The table lists elastic constant C33, volume per atom and elastic constant C13 for 6 crystals of three elements, calculated with PBE in Quantum ESPRESSO 7.5.

```
crystal  structure  C33 (GPa)  volume per atom (Å³)  C13 (GPa)
Al3As2P      I-4m2      110.2                22.618      52.67
NaNbS2    P6_3/mmc      123.8                18.052      36.94
Nb2CO        P-6m2      587.3                11.372     123.91
HfSiC2       P-4m2      271.1                13.314     121.45
Cs2TiF6      P-3m1       21.7                19.857       9.78
HfSiC2        P3m1      358.6                13.284      96.42
```

As a rule, the entries with larger volumes per atom show lower elastic constants C33. Al3As2P and Cs2TiF6 go against this: Al3As2P has the larger volume per atom (22.618 Å³ against 19.857 Å³), yet its elastic constant C33 is higher, 110.2 GPa against 21.7 GPa. Mean volume per atom: 12.657 Å³ for the 3 entries that contain carbon, 20.176 Å³ for the rest. The volume per atom is largest for Al3As2P at 22.618 Å³ and smallest for Nb2CO at 11.372 Å³.